Listed below are 20 crystals of space group P4mm together with their maximum zone-centre phonon frequencies without LO shift, as calculated with PET-MAD-S 1.6 using UPET. Unlike the other columns, the mean atomic mass is obtained from the formula rather than from the calculations.

```
crystal      mean atomic mass (u)  max. phonon at Γ, no LO shift (cm⁻¹)
Ti2TaAl10W3                 68.63                                 374.7
TiTaAlRh                    89.68                                 323.7
Ti3Al11W2                   50.51                                 381.8
Rb2Mg2BiSb                  91.71                                 254.4
Zn3Pb3Se4S2                 99.81                                 336.0
LiBiSe2                     93.47                                 210.5
Rb2Mg2SbP                   62.05                                 296.5
Ca4ZnBi                     72.45                                 221.2
ZnSn2Pb3Te6                140.83                                 146.8
La2Pd3IrSn4                126.41                                 196.0
ZnAlGe                      55.00                                 286.9
SnPbCl2F2                   72.47                                 287.2
KNbO3                       36.00                                 603.9
La2BiClF2                   93.37                                 281.8
La2Ga4Pd3Ir                106.82                                 206.7
Hg3Pb3Se4S2                133.61                                 238.8
ZnPdRuPb                   120.02                                 186.3
Sc2CuAg                     65.33                                 220.7
RbNbO3                      45.27                                 831.1
PtRhMo2                    122.47                                 256.3
```

The highest maximum zone-centre phonon frequency without LO shift in the table belongs to RbNbO3 (831.1 cm⁻¹), the lowest to ZnSn2Pb3Te6 (146.8 cm⁻¹). A crystal with a higher mean atomic mass usually has a lower maximum zone-centre phonon frequency without LO shift, with some exceptions. The comparison of Zn3Pb3Se4S2 with Sc2CuAg departs from the trend: the mean atomic mass is 99.81 u for Zn3Pb3Se4S2 and 65.33 u for Sc2CuAg, but the maximum zone-centre phonon frequency without LO shift is 336.0 cm⁻¹ and 220.7 cm⁻¹, so Zn3Pb3Se4S2 has the higher value. The 3 crystals that contain rubidium have a mean maximum zone-centre phonon frequency without LO shift of 460.7 cm⁻¹, while the others average 280.0 cm⁻¹.